In this example we look at 6 crystals with the half-Heusler structure. For each of them the table gives the volume per atom, Fermi velocity, density and formation energy, all calculated with MS2 using VASP 6.6.1.

```json
[
  {"crystal": "CoNiSi", "volume per atom (Å³)": 12.3, "mean Fermi velocity (×10⁵ m/s)": 2.8, "density (g/cm³)": 6.6, "formation energy (eV/atom)": 0.0488},
  {"crystal": "CoSiGe", "volume per atom (Å³)": 13.4, "mean Fermi velocity (×10⁵ m/s)": 7.0, "density (g/cm³)": 6.6, "formation energy (eV/atom)": -0.2109},
  {"crystal": "AlCoCu", "volume per atom (Å³)": 13.5, "mean Fermi velocity (×10⁵ m/s)": 3.2, "density (g/cm³)": 6.1, "formation energy (eV/atom)": 0.3050},
  {"crystal": "CoMoSi", "volume per atom (Å³)": 13.9, "mean Fermi velocity (×10⁵ m/s)": 2.1, "density (g/cm³)": 7.3, "formation energy (eV/atom)": -0.0841},
  {"crystal": "AlCuIr", "volume per atom (Å³)": 14.8, "mean Fermi velocity (×10⁵ m/s)": 5.0, "density (g/cm³)": 10.6, "formation energy (eV/atom)": 0.0693},
  {"crystal": "HfCoSi", "volume per atom (Å³)": 15.7, "mean Fermi velocity (×10⁵ m/s)": 2.6, "density (g/cm³)": 9.3, "formation energy (eV/atom)": -0.4901}
]
```

Of all the crystals listed, HfCoSi has the largest volume per atom (15.7 Å³) and CoNiSi the smallest (12.3 Å³). As a rule of thumb for this table, a larger volume per atom mostly comes with a higher density, even if not every pair of crystals follows it.

Not every pair follows the trend, however. AlCoCu has a larger volume per atom than CoNiSi, with 13.5 Å³ compared with 12.3 Å³, but its density of 6.1 g/cm³ is lower than the 6.6 g/cm³ of CoNiSi. Throughout this example we use the fact that density is the mean atomic mass divided by the volume per atom. When the mass is in u and the volume in Å³, a factor of 1.6605 converts the result to g/cm³.